For 9 crystals of space group Cm, the table gives the longitudinal speed of sound and volume per atom that UPET 0.3.1 yields at the PET-MAD-S 1.6 level.

| crystal | longitudinal speed of sound (km/s) | volume per atom (Å³) |
|---|---|---|
| Mg3Zn6Cd3Se8S4 | 4.35 | 23.95 |
| YGaN2 | 5.94 | 13.98 |
| WMoSiGe3 | 6.08 | 14.58 |
| TaNbAsP | 5.60 | 16.66 |
| TaNb5AsP5 | 6.28 | 16.19 |
| Al2GaInSb4 | 4.09 | 30.67 |
| Al2B4P5N | 10.30 | 12.79 |
| Ga5AsN4 | 6.58 | 13.10 |
| Ta2NbWO6 | 5.71 | 11.30 |

- Where the volume per atom is larger, the longitudinal speed of sound is usually lower.
- TaNb5AsP5 and Ta2NbWO6 run against this tendency: TaNb5AsP5 has the larger volume per atom of the two (16.19 Å³ against 11.30 Å³), yet its longitudinal speed of sound, 6.28 km/s, is higher than that of Ta2NbWO6, 5.71 km/s.
- The longitudinal speed of sound ranges from 4.09 km/s for Al2GaInSb4 to 10.30 km/s for Al2B4P5N.
- For the 3 crystals that contain nitrogen, the mean longitudinal speed of sound is 7.61 km/s, while the remaining crystals average 5.35 km/s.